### Overview of the density and net spin moment per atom of crystals of three elements

This table gives the density and net spin moment per atom of 7 crystals of three elements. All values were calculated with PBEsol using VASP.

| crystal | structure | density (g/cm³) | net moment per atom (μB) |
|---|---|---|---|
| Zn5CoO6 | P3m1 | 5.668 | 0.252 |
| Co4Si3Ge | Im-3m | 7.528 | 0.269 |
| Fe2CoNi | Imm2 | 8.946 | 1.647 |
| Gd2AuSn4 | P-4m2 | 9.177 | 2.003 |
| Fe2CoAg | Pmmm | 9.214 | 1.694 |
| Co2NiAg | Pmm2 | 9.808 | 0.975 |
| Nb2Co3Pt3 | P-4m2 | 14.513 | 0.100 |

The net spin moment per atom ranges from 0.100 μB for Nb2Co3Pt3 to 2.003 μB for Gd2AuSn4. Within this set, the density and the net spin moment per atom vary without any evident connection.